## Calculated elastic constant C11 and Poisson's ratio of crystals of four elements

Calculated values of the elastic constant C11 and Poisson's ratio are reported for 9 crystals of four elements. UPET 0.3.1 was used throughout, with PET-OMAD-S as the method.

```
crystal      structure  C11 (GPa)  Poisson's ratio
Cs2GeCS          P-6m2      79.95            0.272
HfTi2SiC4         P3m1     240.34            0.381
TiTaCN            P3m1     459.05            0.263
HfTaNb2C4        I-4m2     578.69            0.265
LaNi2B2C        I4/mmm     255.96            0.354
Zn2Cd3Se2S3        R3m      92.80            0.348
TaMo2CN2         P-6m2     564.39            0.256
MgIn4CdSe8       F-43m      67.69            0.410
Zr3HfAlN3        P-6m2     318.69            0.238
```

Crystals with a higher elastic constant C11 tend to have a lower Poisson's ratio. This tendency does not hold for HfTaNb2C4 and Zr3HfAlN3. Although HfTaNb2C4 has the higher elastic constant C11 of the two (578.69 GPa against 318.69 GPa), its Poisson's ratio, 0.265, is higher than that of Zr3HfAlN3, 0.238. For the 3 crystals that contain nitrogen, the Poisson's ratio averages 0.252, against 0.338 for all other entries.